The outward shift of the neighbours and density of states near the Fermi level below are computed values. We got them with r2SCAN in VASP 6.6.1, for 9 point defects in crystals that contain yttrium.

```
crystal  crystal structure                                      defect  mean outward shift of neighbours (Å)  DOS within 0.4 eV of the Fermi level (states/eV per atom)
YMg2              P6_3/mmc                 Y vacancy, cell of 35 atoms                                 0.018                                                       0.94
Y                      hcp                 Y vacancy, cell of 35 atoms                                 0.018                                                       1.65
YAg              CsCl type                Ag vacancy, cell of 31 atoms                                -0.027                                                       0.73
YAl2           cubic Laves          Y-on-Al antisite, cell of 24 atoms                                 0.103                                                       0.51
YB4                 P4/mbm                 Y vacancy, cell of 39 atoms                                 0.001                                                       0.13
YB2C2               P4/mbm                 C vacancy, cell of 29 atoms                                 0.081                                                       0.17
Y2Pd2Pb             P4/mbm         Pd-on-Pb antisite, cell of 30 atoms                                -0.057                                                       0.50
YAl3              P6_3/mmc                Al vacancy, cell of 23 atoms                                -0.005                                                       0.38
YSc2N3               P-3m1  N vacancy (next to 6 Sc), cell of 23 atoms                                 0.073                                                       0.13
```

The density of states near the Fermi level doesn't tell you much about the outward shift of the neighbours here. They aren't related in any clear way. For the outward shift of the neighbours, the two ends are the Y-on-Al antisite in YAl2 at 0.103 Å and the Pd-on-Pb antisite in Y2Pd2Pb at -0.057 Å.